The following table gives calculated values for the elastic constant C13 and elastic constant C44 of 9 crystals of space group P6/mmm. The calculations were carried out in UPET with PET-OMAD-S. Unlike the other columns, the mean atomic mass does not come from the calculations but from the formula of each crystal.

```
crystal  C13 (GPa)  C44 (GPa)  mean atomic mass (u)
Sb           23.45       7.39                121.76
YH2Cl         6.76       4.10                 31.59
LiZn2        23.02      14.41                 45.90
VB2         139.21     234.85                 24.19
MgTi3B8      72.11     203.08                 21.20
TaB2        190.21     222.19                 67.52
NbB2        175.37     219.65                 38.18
Mg3ScB8      32.04      89.41                 17.03
ScH2Cl       −3.34       5.74                 20.61
```

In most cases, a crystal whose elastic constant C13 is higher also has an elastic constant C44 that is higher. The tendency does not hold for every pair. Compare Sb and LiZn2: Sb has the higher elastic constant C13 (23.45 GPa against 23.02 GPa), while its elastic constant C44 is lower (7.39 GPa against 14.41 GPa). If we separate the 5 crystals that contain boron from the rest, we find an average elastic constant C44 of 193.84 GPa for this group and 7.91 GPa for the remaining crystals.